## Calculated net spin moment per atom, mean nearest-neighbour distance, Fermi velocity and degree of spin polarisation near the Fermi level for crystals that contain iron

Here you will find 10 crystals that contain iron, each with its net spin moment per atom, mean nearest-neighbour distance, Fermi velocity and degree of spin polarisation near the Fermi level as calculated in GPAW at the PBE level.

```
crystal,net moment per atom (μB),mean nearest-neighbour distance (Å),mean Fermi velocity (×10⁵ m/s),degree of spin polarisation (%)
FeNi2Pt (P4mm),1.1,2.5400,2.911,64.23
FeAg3 (Fm-3m),0.8,2.7881,3.965,62.34
FePd (WC type),1.6,2.6789,3.208,71.04
FeNiPtW (P4mm),0.8,2.6115,3.248,35.56
TaFeNiPt (P4mm),0.9,2.6171,3.164,46.70
TiFeCoPt (P4mm),0.8,2.5309,2.122,68.68
Fe2NiSi (F-43m),1.2,2.4499,2.981,46.71
FeAg3 (Cu3Au type),0.7,2.8748,2.357,76.44
MnFeCo2 (P4/mmm),2.2,2.4700,2.793,66.12
MnFe2 (CdI2 type),1.7,2.4304,2.800,51.96
```

A larger net spin moment per atom tends to come with a smaller mean nearest-neighbour distance in this table. It does not hold for FePd and TiFeCoPt. Here the crystal with the larger net spin moment per atom, FePd (1.6 μB against 0.8 μB), is also the one whose mean nearest-neighbour distance is larger (2.6789 Å against 2.5309 Å). FeAg3 (Cu3Au type) has the largest mean nearest-neighbour distance in the table, at 2.8748 Å, and MnFe2 the smallest, at 2.4304 Å.